### Computed maximum atomic spin moment and formation energy for crystals that contain nickel

For 15 crystals that contain nickel, the table gives the maximum atomic spin moment and formation energy. These are calculated values, obtained with PBE in GPAW.

```
crystal             max. spin moment of an atom (μB)  formation energy (eV/atom)
Co3NiCu2 (Cm)                                   1.71                      0.0708
Ni2Ag3 (P-3m1)                                  0.14                      0.3595
Ni2PBr (R3m)                                    0.42                     -0.0419
Ni2AuIr (Pmmm)                                  0.33                      0.1187
Fe2Ni3Pt3 (Cmmm)                                3.08                     -0.1773
Fe3Co2Ni (P2/m)                                 2.78                     -0.0217
Fe3NiAg2Pt6 (C2/m)                              3.20                     -0.0639
AlNi6Cu (P4/mmm)                                0.42                     -0.1832
LaNi2Pt3 (Cmmm)                                 0.33                     -0.6049
CoNi3W8 (Pm-3m)                                 1.10                      0.7677
MnNi6Pd (P4/mmm)                                3.21                     -0.0183
NiAu2Pd2Pt3 (Fmm2)                              0.87                      0.0587
Co3NiPdPt (Pmm2)                                1.88                      0.0098
Fe4Co2NiPt (C2/m)                               2.66                     -0.0432
Co2Ni2PtSi3 (Pm)                                0.87                     -0.2917
```

The formation energy and the maximum atomic spin moment do not show any clear connection across these crystals.